The table below lists the lattice parameter c, lattice parameter b, formation energy and mean nearest-neighbour distance of 7 crystals of space group Amm2 that contain rhenium, as calculated with MACE-MPA-0 in MACE.

```
crystal       c (Å)  b (Å)  formation energy (eV/atom)  mean nearest-neighbour distance (Å)
Fe3Pt2Re3     9.402  5.425                     -0.0673                               2.6385
Fe3Pd2Re3     9.396  5.394                      0.1225                               2.6429
Fe3Ni2Re3     9.035  5.242                      0.0432                               2.5559
TaReW        13.584  4.507                     -0.1374                               2.7505
MnAl2Re3      9.676  4.143                     -0.2517                               2.5667
Mn3Al2Re      9.094  4.072                     -0.2618                               2.4533
Y2Re4SiGeC2  11.031  3.884                     -0.4204                               2.2116
```

The largest lattice parameter b in this set belongs to Fe3Pt2Re3 (5.425 Å), and the smallest lattice parameter b belongs to Y2Re4SiGeC2 (3.884 Å). As a broad tendency, the crystals with a higher formation energy are also the ones with a larger lattice parameter b, though not in every case. Not every pair fits the tendency. The formation energy of Fe3Pd2Re3 (0.1225 eV/atom) is higher than that of Fe3Pt2Re3 (-0.0673 eV/atom), but the lattice parameter b of Fe3Pd2Re3, 5.394 Å, is smaller than the 5.425 Å found for Fe3Pt2Re3. A mean lattice parameter b of 5.354 Å is found for the 3 crystals that contain iron, and one of 4.151 Å for the remaining crystals. With one element stepping down its group through Fe3Ni2Re3 5.242 Å, Fe3Pd2Re3 5.394 Å, Fe3Pt2Re3 5.425 Å, the lattice parameter b rises from each member to the next.